# Computed net spin moments per atom of crystals of four elements

Here are net spin moments per atom for 10 crystals of four elements. The calculations used r2SCAN and were carried out in VASP. Before these calculations, all structures had been relaxed with PBE+U. The mean atomic mass is not a result of the calculations. It follows from the formula.

| crystal | structure | mean atomic mass (u) | net moment per atom (μB) |
|---|---|---|---|
| Rb4Mn2NiO6 | C2/m | 46.65 | 0.00 |
| KV4Cu3O12 | R-3 | 31.27 | 0.15 |
| Sr3NiIr2O9 | P6_3/mmc | 56.67 | 0.00 |
| Mg2Zn2CoO5 | R-3m | 31.83 | 0.30 |
| Ba2CrFeO5 | Cc | 51.39 | 0.00 |
| CsNb2FeO7 | Pmc2_1 | 44.23 | 0.00 |
| NbNi3Ag2O8 | R-3m | 43.77 | 0.21 |
| Cs2LiV3F12 | R-3m | 36.31 | 0.33 |
| CsBaVO3 | Cmce | 61.53 | 0.00 |
| BaV4Pb3O12 | R-3 | 57.73 | 0.10 |

A larger net spin moment per atom tends to go with a lower mean atomic mass. Compare BaV4Pb3O12 with Rb4Mn2NiO6. The net spin moment per atom of BaV4Pb3O12, 0.10 μB, is larger than the 0.00 μB of Rb4Mn2NiO6. The mean atomic mass of BaV4Pb3O12, 57.73 u, is higher than the 46.65 u of Rb4Mn2NiO6. This goes against the tendency. Cs2LiV3F12 and KV4Cu3O12 likewise break the pattern. The net spin moment per atom is larger for Cs2LiV3F12 (0.33 μB) than for KV4Cu3O12 (0.15 μB). The mean atomic mass of Cs2LiV3F12 (36.31 u) is still higher than that of KV4Cu3O12 (31.27 u).